## A table of maximum atomic spin moment, density of states near the Fermi level and degree of spin polarisation near the Fermi level for crystals of space group Imm2

We calculated the maximum atomic spin moment, density of states near the Fermi level and degree of spin polarisation near the Fermi level of 7 crystals of space group Imm2 with PBE, using GPAW 26.7.0, and collected the results in the table. You can get the mean atomic mass from the formula alone, without any calculation of the crystal.

```json
[
  {"crystal": "Zn2CrTe3", "max. spin moment of an atom (μB)": 3.39, "mean atomic mass (u)": 94, "DOS within 0.2 eV of the Fermi level (states/eV per atom)": 0.4, "degree of spin polarisation (%)": 100.0},
  {"crystal": "CrFeTe2", "max. spin moment of an atom (μB)": 3.08, "mean atomic mass (u)": 91, "DOS within 0.2 eV of the Fermi level (states/eV per atom)": 0.8, "degree of spin polarisation (%)": 29.0},
  {"crystal": "FeCoPt", "max. spin moment of an atom (μB)": 2.80, "mean atomic mass (u)": 103, "DOS within 0.2 eV of the Fermi level (states/eV per atom)": 1.1, "degree of spin polarisation (%)": 69.4},
  {"crystal": "CoCu3Ag", "max. spin moment of an atom (μB)": 1.61, "mean atomic mass (u)": 71, "DOS within 0.2 eV of the Fermi level (states/eV per atom)": 0.9, "degree of spin polarisation (%)": 64.7},
  {"crystal": "SrCaRu2O6", "max. spin moment of an atom (μB)": 1.38, "mean atomic mass (u)": 43, "DOS within 0.2 eV of the Fermi level (states/eV per atom)": 0.4, "degree of spin polarisation (%)": 57.7},
  {"crystal": "CoCuRu", "max. spin moment of an atom (μB)": 1.05, "mean atomic mass (u)": 75, "DOS within 0.2 eV of the Fermi level (states/eV per atom)": 1.2, "degree of spin polarisation (%)": 14.2},
  {"crystal": "TiVP2", "max. spin moment of an atom (μB)": 0.16, "mean atomic mass (u)": 40, "DOS within 0.2 eV of the Fermi level (states/eV per atom)": 0.9, "degree of spin polarisation (%)": 18.7}
]
```

The largest maximum atomic spin moment in the table belongs to Zn2CrTe3 (3.39 μB), the smallest to TiVP2 (0.16 μB). Where the mean atomic mass is higher, the maximum atomic spin moment is usually larger too. Zn2CrTe3 and FeCoPt break the rule: FeCoPt has a higher mean atomic mass (103 u against 94 u) and still a smaller maximum atomic spin moment (2.80 μB against 3.39 μB).